# Data brief: Fermi velocity and volume per atom of crystals of two elements

For each of 11 crystals of two elements, the table gives the Fermi velocity and volume per atom as calculated with PBE in VASP 6.6.1.

| crystal | structure | mean Fermi velocity (×10⁵ m/s) | volume per atom (Å³) |
|---|---|---|---|
| TiW | Cmme | 2.882 | 16.5 |
| MnRu | Cmmm | 3.440 | 13.5 |
| NbAg | CsCl type | 3.511 | 18.1 |
| AlRu | NiAs type | 5.634 | 14.1 |
| WSe3 | ReO3 type | 5.637 | 30.2 |
| Li2Zn | I4/mmm | 7.841 | 16.4 |
| PtSi | wurtzite | 9.595 | 19.5 |
| GaGe | NiAs type | 11.127 | 20.3 |
| BP | rock salt | 11.201 | 10.1 |
| Si3Sn | Fm-3m | 11.320 | 18.3 |
| Zn3Ga | Immm | 12.985 | 16.5 |

No clear link between the volume per atom and the Fermi velocity appears in these data. With volume per atom values of 16.4 Å³ and 16.5 Å³, Li2Zn and Zn3Ga are nearly matched, while their Fermi velocity values of 7.841 ×10⁵ m/s and 12.985 ×10⁵ m/s are not.